Crystals of space group P4/mbm that contain carbon: maximum atomic spin moment, lattice parameter c and volume per atom

We calculated the maximum atomic spin moment, lattice parameter c and volume per atom of 15 crystals of space group P4/mbm that contain carbon with PBE, using VASP, and collected the results in the table. You can get the mean atomic mass from the formula alone, without any calculation of the crystal.

\begin{tabular}{lrrrr}
\hline
crystal & max. spin moment of an atom (μB) & c (Å) & mean atomic mass (u) & volume per atom (Å³) \\
\hline
V3Ir5C2 & 0.0 & 2.767 & 114 & 12.7 \\
Sc3CoRh4C2 & 0.0 & 3.079 & 63 & 13.3 \\
Zr2BeCo5C2 & 0.0 & 2.995 & 51 & 10.8 \\
CoW2C2 & 0.0 & 3.667 & 90 & 10.2 \\
Nb3Mn4RuC2 & 0.0 & 2.924 & 62 & 12.0 \\
Mg2VIr5C2 & 0.1 & 2.927 & 108 & 13.1 \\
VCd2Ni5C2 & 0.2 & 2.705 & 59 & 11.8 \\
Ti2MnC2 & 0.3 & 3.186 & 35 & 9.5 \\
Nb2MnC2 & 1.6 & 3.115 & 53 & 11.1 \\
Nb2FeC2 & 1.9 & 3.216 & 53 & 10.9 \\
Mg2CrIr5C2 & 2.5 & 2.897 & 109 & 13.1 \\
Mn2OsC2 & 2.9 & 3.620 & 65 & 9.9 \\
Mn2BeCo5C2 & 3.2 & 2.707 & 44 & 9.5 \\
Nb2MnRu5C2 & 3.4 & 2.896 & 77 & 12.8 \\
Mg2CrAg5C2 & 3.6 & 3.636 & 66 & 15.5 \\
\hline
\end{tabular}

Start with the extremes: the lattice parameter c is largest for CoW2C2, at 3.667 Å, and smallest for VCd2Ni5C2, at 2.705 Å. In this table, volume per atom and lattice parameter c show no clear relation.